The table lists the ionisation energy, electron affinity and band gap of 11 films with (110) faces. All values were calculated with HSE06@PBE in GPAW. Before these calculations, the structures had been relaxed with PBEsol.

| crystal | crystal structure | film | ionisation energy (eV) | electron affinity (eV) | band gap (eV) |
|---|---|---|---|---|---|
| KF(110) | rock salt | 5.6 Å | 7.3 | 0.88 | 6.38 |
| ZrO2(110) | I4_1/amd | 5.6 Å | 7.9 | 2.10 | 5.82 |
| TaBiO4(110) | I4_1/amd | 7.9 Å | 8.2 | 3.88 | 4.36 |
| MgSe(110) | zinc blende | 8.4 Å | 7.0 | 3.22 | 3.74 |
| LiAgCl2(110) | – | 7 Å, Ag at the surface | 7.2 | 3.65 | 3.51 |
| SiC(110) | zinc blende | 6.2 Å, H-capped | 5.8 | 2.35 | 3.44 |
| GeS2(110) | I-42d | 9.8 Å | 7.4 | 4.29 | 3.10 |
| CdS(110) | zinc blende | 6.2 Å | 6.5 | 3.83 | 2.68 |
| Si(110) | diamond | 11.5 Å, H-capped | 5.0 | 3.44 | 1.59 |
| PbS(110) | rock salt | 12.5 Å | 4.9 | 3.35 | 1.56 |
| ZnSnP2(110) | I-42d | 6.0 Å | 5.6 | 4.94 | 0.68 |

When the crystals are compared, a higher ionisation energy is usually matched by a larger band gap. One exception is GeS2(110) compared with MgSe(110): GeS2(110) has the higher ionisation energy of the two (7.4 eV against 7.0 eV), yet its band gap is smaller (3.10 eV against 3.74 eV). Of all entries, the band gap of KF(110) is largest (6.38 eV). That of ZnSnP2(110) is smallest (0.68 eV). For KF(110), the ionisation energy is 7.3 eV, and for LiAgCl2(110), 7.2 eV. These are nearly the same. The band gap values, 6.38 eV and 3.51 eV, are not.